## Results for films that contain nickel: density of states near the Fermi level and work function

We calculated density of states near the Fermi level and work function for 10 films that contain nickel. The method was r2SCAN and the program was GPAW. The results are collected in the table below.

```
crystal          crystal structure    film  DOS within 0.2 eV of the Fermi level (states/eV per atom)  work function (eV)
AlNiCu(110)                   I4mm   4.1 Å                                                       0.53                 4.7
GaNiIrBi(100)               Pmn2_1   7.8 Å                                                       0.51                 4.3
NiIrSiGe(110)                 Pmm2   9.1 Å                                                       0.34                 4.9
NbNi3(100)                    Pmmn   6.3 Å                                                       0.46                 4.8
NiPdSi2(010)                Pmn2_1  16.1 Å                                                       0.37                 4.9
NiSi(110)                    P2_13   9.5 Å                                                       0.37                 4.8
Al3NiPt(11-20)                P3m1   8.2 Å                                                       0.34                 4.8
NiPtSiGe(010)               P2_1/m   7.1 Å                                                       0.49                 4.8
NbAlNi2(110)               Heusler   4.2 Å                                                       0.60                 4.6
Nb2Al3Ni(10-10)           P6_3/mmc   8.9 Å                                                       0.59                 4.1
```

Averaged over the 4 crystals that contain silicon, the work function is 4.8 eV. Averaged over all other crystals, it is 4.5 eV. Sorting the rows by work function reveals a pattern. Crystals whose work function is larger tend to have a density of states near the Fermi level that is lower, though not in every case. NiPdSi2(010) and Al3NiPt(11-20) go against this tendency. NiPdSi2(010) has the larger work function of the two (4.9 eV and 4.8 eV), but its density of states near the Fermi level of 0.37 states/eV per atom is higher than that of Al3NiPt(11-20), which is 0.34 states/eV per atom.